**Table of transverse speed of sound and shear modulus: crystals that contain magnesium**

The transverse speed of sound and shear modulus of 7 crystals that contain magnesium were computed with SevenNet 0.13.0, using SevenNet-0, and are shown in the following table. Unlike the other columns, the mean atomic mass is taken from the formula, not from the calculations.

| crystal | transverse speed of sound (km/s) | mean atomic mass (u) | shear modulus (GPa) |
|---|---|---|---|
| Mg6ZnO7 (I4/mmm) | 4.6 | 23.09 | 85.22 |
| Mg3ZnO4 (P2/m) | 4.4 | 25.29 | 82.43 |
| Mg3ScAl3In2O12 (Cm) | 3.8 | 29.54 | 60.90 |
| MgZnGeO4 (Imma) | 3.8 | 32.33 | 73.87 |
| Mg5SeS4 (I4/mmm) | 3.4 | 32.87 | 34.42 |
| Cs3Mg3Br5Cl4 (P-1) | 1.5 | 67.53 | 8.10 |
| MgZnSn2As4 (Aem2) | 1.8 | 78.35 | 15.52 |

Crystals with a higher transverse speed of sound mostly have a higher shear modulus as well. Of the crystals in the table, Mg6ZnO7 has the highest shear modulus (85.22 GPa) and Cs3Mg3Br5Cl4 the lowest (8.10 GPa).